### Substitution energy and density of states near the Fermi level of point defects in crystals that contain nickel

The following table summarizes the substitution energy and density of states near the Fermi level of 10 point defects in crystals that contain nickel, as calculated with VASP at the r2SCAN level.

| crystal | crystal structure | defect | substitution energy (eV) | DOS within 0.4 eV of the Fermi level (states/eV per atom) |
|---|---|---|---|---|
| Al3NiPt | P3m1 | Ir-doped, cell of 30 atoms | 0.4 | 0.232 |
| LiGa2Ni | Heusler | Cu-doped, cell of 32 atoms | 0.7 | 0.236 |
| NiSi2 | fluorite | Ge-doped, cell of 24 atoms | 0.5 | 0.265 |
| AlGa8Ni6 | R-3 | Zn-doped, cell of 30 atoms | 0.4 | 0.277 |
| AlNi | CsCl type | Si-doped, cell of 32 atoms | 2.3 | 0.355 |
| LaNiAuSn2 | Cmme | Bi-doped, cell of 30 atoms | 0.4 | 0.393 |
| CoNi3MoSi7 | R3m | Ge-doped, cell of 36 atoms | 0.5 | 0.408 |
| CoNi3Si2 | Pmc2_1 | As-doped, cell of 24 atoms | 1.2 | 0.452 |
| ZrNiP2 | P4/nmm | B-doped, cell of 32 atoms | 1.6 | 0.581 |
| KNi2Se2 | I4/mmm | Mg-doped, cell of 25 atoms | -1.7 | 0.924 |

Within this set, the substitution energy and the density of states near the Fermi level appear to be unrelated. All defects are neutral, and their energies refer to atoms exchanged with the pure elements.